Here are 14 crystals that contain silicon. For each one the table gives the density, Poisson's ratio and Debye temperature. These are calculated values, from SevenNet-0 runs in SevenNet 0.13.0.

```
crystal     structure  density (g/cm³)  Poisson's ratio  elastic Debye temperature (K)
PdPt7Si7Ge         Pm            11.57           0.4297                          180.1
Nb8Ni2SiSn       P422             8.19           0.4141                          273.5
NiPtSiGe       Pmn2_1            10.14           0.4105                          224.7
Ag2HgSiTe4      I-42m             6.10           0.3986                          122.9
VCo2NiSi2      Pmc2_1             6.74           0.3742                          411.2
W2MoSi6          C2/m             8.53           0.3690                          377.3
V10Si3Sn3       P-62m             6.49           0.3502                          368.8
CaCuSi          P-62m             3.90           0.3280                          344.2
HfTa2Si6         C222             8.66           0.3273                          359.5
Si2Ge3SnN8         Pm             4.74           0.3228                          535.6
Zr2SiN4            Cc             5.14           0.3021                          526.2
SiGeSn2O8        Pmmm             5.96           0.2875                          619.7
Na8TiSiO8          P1             2.58           0.2766                          445.5
TiSiO4           P2_1             2.08          -0.0209                          398.0
```

Compare the density with the Poisson's ratio. In most cases the crystal whose density is higher also has the higher Poisson's ratio. HfTa2Si6 and Ag2HgSiTe4 break the pattern. With 8.66 g/cm³ against 6.10 g/cm³, HfTa2Si6 has the higher density. Its Poisson's ratio of 0.3273 is lower than the 0.3986 of Ag2HgSiTe4. PdPt7Si7Ge has the highest density in the table, at 11.57 g/cm³. TiSiO4 has the lowest density, at 2.08 g/cm³.